### Point defects in crystals that contain silicon: distance to the site's neighbours and change in volume per atom

We calculated the distance to the site's neighbours and change in volume per atom of 16 point defects in crystals that contain silicon with PBEsol, using VASP. The results are summarized in the table.

| crystal | crystal structure | defect | mean distance to neighbours (Å) | change in volume (%) |
|---|---|---|---|---|
| NbSi2 | I4/mmm | Zr-doped, cell of 27 atoms | 2.758 | 1.38 |
| PtSi | Pnma | 6.25% Sb | 2.754 | 2.37 |
| Pt2SiGe | P2_1/m | 25% Zn | 2.714 | 0.66 |
| HfTiSi4 | F222 | Ta-doped, cell of 36 atoms | 2.695 | -0.93 |
| Si4GeSn3 | R3m | 6.25% Al | 2.610 | 0.49 |
| SiGeSn | P3m1 | 8.33% As | 2.527 | 0.25 |
| CoSi | R3 | 6.25% Fe, +1.6% biaxial strain in the (111) plane | 2.526 | -0.01 |
| NiSi | P2_13 | 25% Al | 2.517 | 10.98 |
| SnGeSiC | R3m | Bi-doped, cell of 28 atoms | 2.464 | 1.90 |
| Si5Ge2 | Cm | 25% As | 2.420 | -0.34 |
| Si4Ge | R3m | 16.7% Ga | 2.378 | 0.05 |
| MgSiN2 | Pna2_1 | S-doped, cell of 32 atoms | 2.236 | 4.56 |
| MgSiO3 | R-3 | Al-doped, cell of 40 atoms | 2.022 | 1.22 |
| Si3GeC2 | Cm | Al-doped, cell of 24 atoms | 1.988 | 0.57 |
| ZrSiC2 | P6_3mc | 25% N | 1.974 | -0.96 |
| Si3N4 | P6_3/m | 5.56% Al | 1.836 | 1.07 |

No clear trend links the change in volume per atom to the distance to the site's neighbours in the data shown. Among these crystals, Zr-doped NbSi2 has the largest distance to the site's neighbours (2.758 Å) and Si3N4 with 5.56% Al the smallest (1.836 Å). Taking only the 3 crystals that contain carbon, the distance to the site's neighbours averages 2.142 Å. The remaining crystals average 2.461 Å.